The densities of states near the Fermi level of crystals that contain molybdenum

Below you will find 6 crystals that contain molybdenum. Their densities of states near the Fermi level were calculated with rVV10, and Quantum ESPRESSO 7.5 was the program used. One detail to keep in mind is that the crystal structures were relaxed with PBE+D3(BJ) before these calculations were made. The column with the mean atomic mass is worked out from the formula and is not an output of the calculations.

\begin{tabular}{lrrr}
\hline
crystal & structure & mean atomic mass (u) & DOS within 0.2 eV of the Fermi level (states/eV per atom) \\
\hline
TaMoS4 & P-6m2 & 67.52 & 0.396 \\
LiMo3Se6 & P-3m1 & 76.86 & 0.540 \\
MoPI & P-6m2 & 84.61 & 0.726 \\
ReMoS4 & P-6m2 & 68.40 & 0.563 \\
ReMoS4 & Cm & 68.40 & 0.442 \\
PtMoS4 & P-6m2 & 69.88 & 0.528 \\
\hline
\end{tabular}

Among these crystals, MoPI has the highest density of states near the Fermi level (0.726 states/eV per atom). The lowest value, 0.396 states/eV per atom, is found for TaMoS4. Next, compare density of states near the Fermi level and mean atomic mass. In this table, a higher density of states near the Fermi level usually goes along with a higher mean atomic mass. Exceptions do occur, such as ReMoS4 (P-6m2) compared with PtMoS4. With 0.563 states/eV per atom against 0.528 states/eV per atom, ReMoS4 (P-6m2) has the higher density of states near the Fermi level, but its mean atomic mass (68.40 u) is lower than that of PtMoS4 (69.88 u).